Using Quantum ESPRESSO 7.5 and rev-vdW-DF2, we obtained the density of states near the Fermi level and volume per atom of 10 crystals that contain bismuth, listed in the table that follows. The mean atomic mass is not produced by the calculations but is fixed by the formula.

| crystal | structure | mean atomic mass (u) | DOS within 0.2 eV of the Fermi level (states/eV per atom) | volume per atom (Å³) |
|---|---|---|---|---|
| MoBiN3 | P4mm | 69.4 | 0.1 | 14.291 |
| Ge2BiSbSe5 | R3m | 96.8 | 0.1 | 26.259 |
| SnBiSbSe4 | R3m | 109.3 | 0.3 | 26.822 |
| CaZnGeBi2 | P-6m2 | 119.2 | 0.4 | 30.480 |
| InCuBi | I4mm | 129.1 | 0.4 | 22.757 |
| ZnPbBiCl | P-6m2 | 129.3 | 0.3 | 27.747 |
| WBiF | P-6m2 | 137.3 | 1.2 | 19.102 |
| TaBiTe4 | P-6m2 | 150.1 | 0.9 | 30.198 |
| WBiBr | P-6m2 | 157.6 | 0.9 | 23.410 |
| WBiI | P-6m2 | 173.2 | 1.0 | 25.453 |

As a rule, though not a strict one, the density of states near the Fermi level increases along with the mean atomic mass. The trend does not hold for ZnPbBiCl and CaZnGeBi2. Although the mean atomic mass of ZnPbBiCl is higher (129.3 u versus 119.2 u), its density of states near the Fermi level (0.3 states/eV per atom) is lower than that of CaZnGeBi2 (0.4 states/eV per atom). Another case runs against the tendency as well. Although the mean atomic mass of WBiBr (157.6 u) is higher than that of WBiF (137.3 u), the density of states near the Fermi level of WBiBr is lower than that of WBiF, with 0.9 states/eV per atom against 1.2 states/eV per atom. Averaged over the 3 crystals that contain tungsten, the density of states near the Fermi level is 1.0 states/eV per atom. For the remaining crystals it is 0.4 states/eV per atom. Calculations of this kind do not tell us whether all of these crystals can be made, and some of them exist only on paper.